The table below lists the density, minimum direct gap and effective hole mass of 9 crystals that contain sulfur, all calculated with PBEsol in GPAW.

| crystal | structure | density (g/cm³) | minimum direct gap (eV) | hole mass (mₑ) |
|---|---|---|---|---|
| Tl4SnS4 | P-43m | 6.93 | 1.21 | 0.412 |
| GaAgSeS | I2_12_12_1 | 5.27 | 0.55 | 0.215 |
| Zn3CdSe3S | R3m | 5.25 | 1.10 | 0.245 |
| ZnIn2S4 | spinel | 4.75 | 1.39 | 0.910 |
| Ba2SnS3 | P-3m1 | 4.62 | 1.55 | 1.571 |
| RbLiS | P4/nmm | 3.00 | 2.93 | 1.044 |
| Li3SbS3 | R-3 | 2.87 | 2.06 | 1.006 |
| LiZnPS4 | I-4 | 2.63 | 2.97 | 0.921 |
| SiS2 | P6_222 | 1.95 | 1.94 | 0.945 |

Density and minimum direct gap tend to move in opposite directions here. The crystals with a higher density mostly show a smaller minimum direct gap. This does not hold for RbLiS and SiS2, though: the density of RbLiS is higher (3.00 g/cm³ compared with 1.95 g/cm³), yet its minimum direct gap is larger than that of SiS2 (2.93 eV compared with 1.94 eV).

Mean density: 2.83 g/cm³ for the 3 crystals that contain lithium, 4.79 g/cm³ for all others. The highest density belongs to Tl4SnS4 (6.93 g/cm³), the lowest to SiS2 (1.95 g/cm³).

Not all of these crystals are necessarily makeable, and these calculations can't settle that. Some exist only on paper.